Computed electron affinity and surface energy in a set of films that contain caesium

This table holds calculated electron affinity and surface energy for 7 films that contain caesium. The method was LDA, and the program Quantum ESPRESSO 7.5.

```
crystal         crystal structure    film  electron affinity (eV)  surface energy (J/m²)
Cs2NaScF6(110)              Fm-3m  12.1 Å                    1.95                  0.483
Cs2ZrF6(10-10)              P-3m1  16.1 Å                    0.80                  0.239
CsKO(110)            half-Heusler   4.7 Å                    1.44                  0.208
CsPbBr3(010)                 Pnma   4.5 Å                    3.02                  0.193
CsICl2(11-20)                R-3m   6.0 Å                    3.96                  0.135
Cs2GeCl6(111)               Fm-3m  11.4 Å                    4.61                  0.134
Cs2TeCl6(111)               Fm-3m   5.8 Å                    3.72                  0.123
```

The data indicate that a lower surface energy is usually found alongside a larger electron affinity. Cs2NaScF6(110) and Cs2ZrF6(10-10) do not follow the tendency. The electron affinity is 1.95 eV for Cs2NaScF6(110) and 0.80 eV for Cs2ZrF6(10-10), so larger for Cs2NaScF6(110), while the surface energy of Cs2NaScF6(110) (0.483 J/m²) is higher than that of Cs2ZrF6(10-10) (0.239 J/m²). The mean electron affinity is 4.10 eV among the 3 crystals that contain chlorine and 1.80 eV among the remainder.